### The maximum atomic spin moment, band gap on the k-point mesh and volume per atom of some crystals of space group R32 that contain oxygen

For 13 crystals of space group R32 that contain oxygen, we worked out the maximum atomic spin moment, band gap on the k-point mesh and volume per atom. The method was PBE+U, and the program was VASP. The table shows the values. Gaps under 0.1 eV are given as zero. The mean atomic mass follows from the formula alone. It is not a result of the calculations.

| crystal | max. spin moment of an atom (μB) | gap on the k-point mesh (eV) | volume per atom (Å³) | mean atomic mass (u) |
|---|---|---|---|---|
| Ca6ScCo3O12 | 0.0 | 1.67 | 11.5 | 30 |
| Sr6Cr2Rh3O15 | 2.8 | 0.00 | 14.0 | 45 |
| LaNi3B4O12 | 1.7 | 0.00 | 10.5 | 28 |
| NaV3S2O14 | 0.0 | 1.93 | 13.4 | 23 |
| LuFe3B4O12 | 4.4 | 2.49 | 10.1 | 29 |
| ScMn3B4O12 | 4.1 | 0.00 | 10.1 | 22 |
| Ca6Mn3FeO12 | 4.5 | 1.58 | 12.1 | 30 |
| SrV2Sb2O7 | 1.8 | 2.15 | 18.4 | 45 |
| Ca7MnIr2O12 | 4.5 | 0.00 | 12.8 | 41 |
| SrV2Bi2O7 | 1.8 | 1.62 | 18.9 | 60 |
| LaCr3B4O12 | 2.9 | 2.92 | 10.4 | 27 |
| Sr7NiPt2O12 | 1.8 | 2.35 | 14.7 | 57 |
| BaNi2Bi2O7 | 2.0 | 2.03 | 18.9 | 65 |

The mean band gap on the k-point mesh is 0.53 eV for the 3 crystals that contain manganese. It is 1.72 eV for the other crystals. The band gap on the k-point mesh does not tell us much about the maximum atomic spin moment in this table. There is no clear pattern.